The table lists 10 crystals that contain fluorine with their effective electron mass and mean nearest-neighbour distance. All values were calculated with HSE06 in VASP.

| crystal | structure | electron mass (mₑ) | mean nearest-neighbour distance (Å) |
|---|---|---|---|
| Sr4Cu4Se2SOF4 | I4mm | 0.355 | 2.3861 |
| InPF6 | R-3 | 0.739 | 1.7962 |
| VTlF8 | Amm2 | 0.552 | 1.8996 |
| CaF2 | fluorite | 0.556 | 2.3716 |
| KCdF3 | cubic perovskite | 0.468 | 2.3975 |
| Ba4ClF7 | Pm | 0.501 | 2.6198 |
| Sr2Cu2SeOF2 | P4mm | 0.365 | 2.3863 |
| NaCdF3 | cubic perovskite | 0.495 | 2.3779 |
| Sr2Cu2SeSF2 | P4mm | 0.308 | 2.4614 |
| InAsF6 | R-3 | 0.708 | 1.9050 |

In most cases, a crystal with a larger mean nearest-neighbour distance has a smaller effective electron mass. This is a tendency, not a law. Compare Ba4ClF7 and Sr4Cu4Se2SOF4: mean nearest-neighbour distance 2.6198 Å and 2.3861 Å, effective electron mass 0.501 mₑ and 0.355 mₑ. Here the crystal with the larger mean nearest-neighbour distance has the larger effective electron mass, against the trend.